## Results for crystals of space group P2 that contain oxygen: shear modulus, transverse speed of sound and bulk modulus

The table lists the shear modulus, transverse speed of sound and bulk modulus of 11 crystals of space group P2 that contain oxygen, calculated with MACE-MPA-0 in MACE. The mean atomic mass requires no calculation of the crystal. It follows from the formula alone.

| crystal | shear modulus (GPa) | mean atomic mass (u) | transverse speed of sound (km/s) | bulk modulus (GPa) |
|---|---|---|---|---|
| Ba2ZnHgO4 | 18.01 | 75.6 | 1.66 | 63.9 |
| ZnCdW2O8 | 39.41 | 56.1 | 2.30 | 117.4 |
| HfTi2WO8 | 41.96 | 48.8 | 2.58 | 151.3 |
| La2TaNbO8 | 54.73 | 56.6 | 2.86 | 131.4 |
| ZrHfTiGeO8 | 45.87 | 43.2 | 2.87 | 168.2 |
| MgHfTa2O8 | 71.26 | 57.7 | 2.98 | 158.2 |
| MgZrTa2O8 | 65.27 | 50.5 | 3.06 | 154.6 |
| HfSiGeSnO8 | 69.90 | 43.8 | 3.15 | 202.7 |
| Zr3HfO8 | 66.37 | 48.3 | 3.26 | 155.2 |
| MgTiTa2O8 | 74.44 | 46.8 | 3.30 | 156.4 |
| Si3SnO8 | 149.35 | 27.6 | 5.40 | 268.1 |

In most cases, where the transverse speed of sound is higher, the shear modulus is higher too. The tendency does not hold for Zr3HfO8 and MgHfTa2O8. Although Zr3HfO8 has a higher transverse speed of sound (3.26 km/s, compared with 2.98 km/s), its shear modulus is lower: 66.37 GPa against 71.26 GPa. No crystal here exceeds Si3SnO8 in shear modulus, and none falls below Ba2ZnHgO4.